**Table of minimum direct gaps for crystals that contain rhodium**

For 8 crystals that contain rhodium, the minimum direct gaps were calculated with HSE06@PBE using GPAW 26.7.0, and the results are given below. Structures used here come from an earlier relaxation with PBE. Mean atomic masses come from the formulas, not from the calculations.

| crystal | minimum direct gap (eV) | mean atomic mass (u) |
|---|---|---|
| CaRh2O4 (spinel) | 3.05 | 44 |
| ZnRh2O4 (spinel) | 2.68 | 48 |
| RhF3 (R-3c) | 2.68 | 40 |
| MgZnRh4O8 (F-43m) | 2.54 | 45 |
| ZnCdRh4O8 (F-43m) | 2.33 | 51 |
| Rh2O3 (R-3c) | 2.18 | 51 |
| Zr2Rh2BiSb (R3m) | 1.93 | 120 |
| Rh2S3 (R-3c) | 1.34 | 60 |

At 3.05 eV, the minimum direct gap of CaRh2O4 is the largest in the table. The smallest is that of Rh2S3, at 1.34 eV. A larger minimum direct gap is, as a rule, accompanied by a lower mean atomic mass. Compare CaRh2O4 and RhF3: the minimum direct gap is 3.05 eV for CaRh2O4 and 2.68 eV for RhF3, while the mean atomic mass is 44 u and 40 u. So the crystal with the larger minimum direct gap here has the higher mean atomic mass. Of the crystals, 5 contain oxygen. Their mean minimum direct gap is 2.56 eV, compared with 1.98 eV for the remainder.